For 6 crystals that contain lithium, the minimum optical phonon frequency and density were calculated with PBE+D3 in VASP. The results follow. The column of mean atomic mass derives from composition alone.

```
crystal,structure,mean atomic mass (u),min. optical phonon at Γ (cm⁻¹),density (g/cm³)
LiC,Immm,9.48,300.74,1.39
Li3P,P6_3/mmc,12.95,129.44,1.55
CaLiGaAs2,P3m1,53.32,80.09,4.20
LiAsSe2,C2/m,59.95,74.05,4.70
LiSbTe2,R-3m,95.97,55.06,5.72
LiSbS2,R-3m,48.21,32.73,4.00
```

Crystals with a higher density tend to have a lower minimum optical phonon frequency. An exception is LiAsSe2. With a higher density than LiSbS2 (4.70 g/cm³ and 4.00 g/cm³), it has the higher minimum optical phonon frequency (74.05 cm⁻¹ and 32.73 cm⁻¹).